Crystals of space group I4/mmm: volume per atom, maximum atomic spin moment and density

We calculate the volume per atom, maximum atomic spin moment and density of 6 crystals of space group I4/mmm with PBEsol in the unnamed plane-wave code and collect the values in the table below.

```
crystal    volume per atom (Å³)  max. spin moment of an atom (μB)  density (g/cm³)
BaMn2Pb2                 26.091                               3.8              8.4
Y2NiO4                   11.557                               1.1              6.2
Ti2AlAg                  16.023                               0.2              6.0
Fe12PdPt3                12.352                               2.6             11.4
FeNi2                    10.630                               2.5              9.0
FeCo4Pt3                 12.494                               2.9             14.6
```

Of all entries, FeCo4Pt3 reaches the highest density (14.6 g/cm³), while Ti2AlAg stays at the lowest (6.0 g/cm³). The table shows a tendency for the maximum atomic spin moment to increase with the density. Fe12PdPt3 breaks the pattern relative to BaMn2Pb2. Its density is higher (11.4 g/cm³ against 8.4 g/cm³), and still its maximum atomic spin moment is smaller (2.6 μB against 3.8 μB).